We calculated the shear modulus and longitudinal speed of sound of 14 crystals of four elements with PET-OMat-S. The calculations used UPET. The table gives the results.

| crystal | shear modulus (GPa) | longitudinal speed of sound (km/s) |
|---|---|---|
| ScAl2RuO6 (R3) | 80.63 | 7.84 |
| Sn2Pb3Se3S2 (Cm) | 15.69 | 2.89 |
| CdNi2Cu2Ge (P-6m2) | 24.26 | 4.31 |
| NbW2Si5Sn (Cm) | 126.45 | 6.29 |
| Al3NiPtRu (C2/m) | 69.69 | 5.50 |
| Na6B2Se5S (P1) | 10.15 | 3.14 |
| NaLi2LaBi2 (P-3m1) | 25.65 | 3.27 |
| HfSiGe2O8 (C2) | 18.96 | 3.07 |
| AlGaInAs3 (Pmm2) | 32.39 | 4.60 |
| ZrNi6Si3Ge3 (P-6m2) | 69.00 | 5.79 |
| GaIn4As2P3 (Imm2) | 30.77 | 4.48 |
| Ti4Al4NiCu3 (Pm) | 71.15 | 6.41 |
| TaVCN (Pmn2_1) | 193.44 | 7.27 |
| Li2InPTe (P4/mmm) | 15.69 | 3.73 |

The longitudinal speed of sound ranges from 2.89 km/s for Sn2Pb3Se3S2 to 7.84 km/s for ScAl2RuO6. Shear modulus and longitudinal speed of sound mostly rise together. A higher shear modulus usually comes with a higher longitudinal speed of sound. Compare Sn2Pb3Se3S2 with Na6B2Se5S. The shear modulus of Sn2Pb3Se3S2 is higher, at 15.69 GPa against 10.15 GPa. But its longitudinal speed of sound is lower, at 2.89 km/s against 3.14 km/s. On average, the longitudinal speed of sound is 6.09 km/s for the 4 crystals that contain aluminium. For the rest, it is 4.42 km/s.